For 11 crystals that contain strontium, the band gap and effective electron mass given in the table were obtained from r2SCAN calculations performed with VASP 6.6.1. The present calculations say nothing about whether all of these crystals can be made, and some have so far been described only on paper.

```
crystal        structure  band gap (eV)  electron mass (mₑ)
Sr4Cu4Se2SOF4       I4mm          1.115                0.36
SrSiAs2            I-42d          1.153                0.39
SrAg2S2            P-3m1          1.237                0.19
SrAgHS            P4/nmm          1.755                0.30
SrTiO3            I4/mcm          2.272                0.62
Sr2SnS4             Ama2          3.075                0.47
BaSr3Sn2O8            Cm          3.545                0.39
Sr2Cl2O             Cmmm          3.876                0.62
BaSrHf2O6           Cmmm          4.213                0.49
Sr6ZrO8            Fm-3m          4.291                0.53
SrCaHf2O6         P4/mmm          4.309                0.50
```

Across the table, the band gap generally follows the effective electron mass: where the effective electron mass is larger, the band gap is usually larger too. Not all pairs follow the trend. For SrTiO3, the effective electron mass is larger than for BaSrHf2O6 (0.62 mₑ against 0.49 mₑ), while the band gap of SrTiO3 (2.272 eV) is smaller than that of BaSrHf2O6 (4.213 eV). A mean band gap of 1.796 eV is found for the 4 crystals that contain sulfur, against 3.380 eV for the remaining crystals. Among the crystals in the table, SrCaHf2O6 has the largest band gap (4.309 eV), whereas Sr4Cu4Se2SOF4 has the smallest (1.115 eV).